### Computed substitution energy, change in volume per atom and distance to the site's neighbours for cadmium-doped crystals that contain oxygen

Using SevenNet with SevenNet-0+D3(BJ), we computed the substitution energy, change in volume per atom and distance to the site's neighbours of 6 cadmium-doped crystals that contain oxygen, and the table reports the results.

| crystal | crystal structure | defect | substitution energy (eV) | change in volume (%) | mean distance to neighbours (Å) |
|---|---|---|---|---|---|
| AlBiO3 | R3c | Cd-doped, cell of 40 atoms | 6.590 | 3.643 | 2.23 |
| Bi2BrClO2 | Imma | Cd-doped, cell of 24 atoms | 1.427 | 0.273 | 2.38 |
| ScInCu2O4 | P-3m1 | Cd-doped, −1% biaxial strain in the (0001) plane, cell of 32 atoms | 1.608 | 0.156 | 2.27 |
| Al2GaInO6 | R3 | Cd-doped, cell of 40 atoms | 2.183 | 0.547 | 2.30 |
| Sc2TaNbO8 | P2 | Cd-doped, cell of 24 atoms | 7.813 | 3.324 | 2.27 |
| LaSc2AlO6 | R3 | Cd-doped, cell of 40 atoms | 5.311 | 2.646 | 2.32 |

The substitution energy ranges from 1.427 eV for Cd-doped Bi2BrClO2 to 7.813 eV for Cd-doped Sc2TaNbO8. A larger change in volume per atom is mostly accompanied by a higher substitution energy in this set, though not in every case. Cd-doped AlBiO3 runs against this trend. Its change in volume per atom is larger than that of Cd-doped Sc2TaNbO8 (3.643 % against 3.324 %), yet its substitution energy is lower (6.590 eV against 7.813 eV).

The defects are neutral, and their energies are given for atoms exchanged with the pure elements.